**Calculated minimum direct gaps of crystals that contain zinc**

For 11 crystals that contain zinc, the minimum direct gaps were calculated with rSCAN, using VASP, and are collected in the table. The calculations were performed on structures relaxed in advance with PBEsol. The mean atomic mass is derived from the chemical formula rather than from the calculations. It is not shown by these calculations whether all of the crystals can be made. Some are known only on paper.

| crystal | minimum direct gap (eV) | mean atomic mass (u) |
|---|---|---|
| Zn2HgTe2Se (P3m1) | 0.206 | 111 |
| Zn3HgTe2S2 (P3m1) | 0.310 | 90 |
| Ba2ZnBi2 (Ibam) | 0.523 | 152 |
| Sc2ZnSnO6 (P-6m2) | 0.756 | 37 |
| Mg3Zn2Se5 (Immm) | 0.968 | 60 |
| ZnCdSe2 (P3m1) | 1.248 | 84 |
| MgZn3O4 (I-42m) | 1.834 | 36 |
| ZnGa4CdO8 (F-43m) | 2.628 | 42 |
| HfZn2SnO6 (R3) | 3.341 | 52 |
| MgZnO2 (R-3m) | 3.668 | 30 |
| Mg3Zn2O5 (Immm) | 3.721 | 28 |

Mg3Zn2O5 shows the largest minimum direct gap of the table and Zn2HgTe2Se the smallest. Crystals with a higher mean atomic mass mostly have a smaller minimum direct gap.

One exception is given by ZnCdSe2 and Sc2ZnSnO6, with values of mean atomic mass of 84 u and 37 u and values of minimum direct gap of 1.248 eV and 0.756 eV. Here the crystal with the higher mean atomic mass, ZnCdSe2, has the larger minimum direct gap. A mean minimum direct gap of 2.658 eV is found for the 6 crystals that contain oxygen. For the others, the mean is 0.651 eV.